Calculated volume per atom, density of states near the Fermi level, transverse speed of sound and elastic constant C44 of crystals of the Cu3Au type

We calculated the volume per atom, density of states near the Fermi level, transverse speed of sound and elastic constant C44 of 11 crystals of the Cu3Au type with PW91 in SIESTA and list the results below.

```
crystal  volume per atom (Å³)  DOS within 0.2 eV of the Fermi level (states/eV per atom)  transverse speed of sound (km/s)  C44 (GPa)
TaCo3                  11.956                                                      1.027                               3.3      175.9
TaRu3                  14.904                                                      1.151                               3.1      173.7
TaIr3                  15.100                                                      0.378                               3.1      248.0
Cu3Pd                  12.750                                                      0.354                               2.3       77.8
LiPt3                  14.606                                                      0.596                               2.2      102.2
Cu3Pt                  12.938                                                      0.417                               2.0       73.4
ZnPt3                  15.192                                                      0.983                               1.9       89.5
YIn3                   25.201                                                      0.458                               1.8       24.5
AgPt3                  16.037                                                      0.957                               1.8       77.2
LuIn3                  24.528                                                      0.408                               1.6       22.5
Pt3Pb                  17.870                                                      0.291                               1.6       57.4
```

Ordered by elastic constant C44, the crystals fall roughly into the same order of transverse speed of sound. The trend does not hold for TaIr3 relative to TaCo3. The elastic constant C44 is higher for TaIr3 (248.0 GPa) than for TaCo3 (175.9 GPa), while the transverse speed of sound is lower for TaIr3 (3.1 km/s) than for TaCo3 (3.3 km/s).

Densities from PW91 are usually slightly too low, as its volumes are slightly larger than measured.